## The Fermi velocity and net spin moment per atom of crystals that contain nickel

The values in the table below are the Fermi velocity and net spin moment per atom of 9 crystals that contain nickel, calculated with r2SCAN using VASP. The crystal structures themselves had been relaxed beforehand with PBEsol.

```
crystal                mean Fermi velocity (×10⁵ m/s)  net moment per atom (μB)
DyNiSb (half-Heusler)                           0.357                     1.660
CoNi (WC type)                                  3.566                     1.277
MnNiS2 (R-3m)                                   3.961                     1.191
CoNi3 (Cmmm)                                    3.117                     1.006
CoNiRu (P3m1)                                   3.510                     0.921
CoNi2Cu (P2/m)                                  3.174                     0.777
CoNiRu2 (P2/m)                                  3.920                     0.584
Ni2ReSn (Heusler)                               3.472                     0.492
NaNiO2 (R-3m)                                   1.503                     0.250
```

The net spin moment per atom and the Fermi velocity do not seem to be connected in any obvious way here.